### Volume per atom, formation energy and density of crystals that contain nitrogen: calculated values

The following table holds the volume per atom, formation energy and density of 8 crystals that contain nitrogen. The values come from calculations in the unnamed code with r2SCAN+D3(BJ)-ATM+SOC.

```
crystal,structure,volume per atom (Å³),formation energy (eV/atom),density (g/cm³)
Ti4CN2,I-4m2,10.9,-1.5061,5.0
Zr4CN2,I-4m2,14.1,-1.4627,6.8
Hf4CN2,I-4m2,13.4,-1.4374,13.3
TaNb2N3,R32,10.8,-1.3805,10.5
Ta2NbN3,R32,10.7,-1.3791,12.8
Nb4CN2,I-4m2,12.1,-0.9936,8.1
ScB5N6,P3m1,10.6,-0.8349,2.4
InB5N6,P3m1,10.7,-0.6362,3.3
```

In most cases, a higher formation energy goes with a smaller volume per atom. The tendency does not hold for Hf4CN2 compared with Ti4CN2. Although the formation energy of Hf4CN2 is higher, at −1.4374 eV/atom against −1.5061 eV/atom, its volume per atom of 13.4 Å³ is larger than the 10.9 Å³ of Ti4CN2. A further exception concerns Nb4CN2 and TaNb2N3: Nb4CN2 has the higher formation energy (−0.9936 eV/atom against −1.3805 eV/atom), yet its volume per atom is larger (12.1 Å³ against 10.8 Å³). Averaged over the 4 crystals that contain carbon, the volume per atom is 12.6 Å³. For the remaining crystals it is 10.7 Å³. The volume per atom ranges from 10.6 Å³ for ScB5N6 to 14.1 Å³ for Zr4CN2. In Ti4CN2 10.9 Å³, Zr4CN2 14.1 Å³, Hf4CN2 13.4 Å³, only one element changes, down its group, and the volume per atom changes direction along the way.